The table below lists the density, density of states near the Fermi level and volume per atom of 7 crystals that contain platinum, as calculated with vdW-DF3-opt2 in Quantum ESPRESSO. The mean atomic mass is not a result of the calculations. It follows directly from the chemical formula.

```
crystal                mean atomic mass (u)  density (g/cm³)  DOS within 0.2 eV of the Fermi level (states/eV per atom)  volume per atom (Å³)
PdPtSi (half-Heusler)                109.86             11.8                                                       0.47                 15.45
TiAlPt2 (P4/mmm)                     116.25             13.0                                                       0.73                 14.85
Pt2TeSe2S (P3m1)                     117.96              9.4                                                       0.33                 20.87
NiPt (CsCl type)                     126.89             16.3                                                       1.72                 12.92
PtIrSi (half-Heusler)                138.46             15.3                                                       0.30                 15.05
PtMo (Pmma)                          145.52             16.0                                                       0.75                 15.15
AlPt3 (Cu3Au type)                   153.06             17.1                                                       0.69                 14.84
```

The highest density in the table belongs to AlPt3, at 17.1 g/cm³, and the lowest to Pt2TeSe2S, at 9.4 g/cm³. There is a tendency for volume per atom and density to run in opposite directions: a larger volume per atom generally comes with a lower density. Not every pair fits, however. For PtMo and TiAlPt2 the volume per atom is 15.15 Å³ and 14.85 Å³, and the density is 16.0 g/cm³ and 13.0 g/cm³, so the larger volume per atom here goes with the higher density. The larger volume per atom of PtMo would by itself make it less dense than TiAlPt2. Its atoms, however, are heavier on average, at 145.52 u against 116.25 u, and this is what makes PtMo the denser crystal, because density is the mean atomic mass divided by the volume per atom. PdPtSi and PtMo have nearly the same volume per atom (15.45 Å³ and 15.15 Å³), but clearly different density (11.8 g/cm³ and 16.0 g/cm³).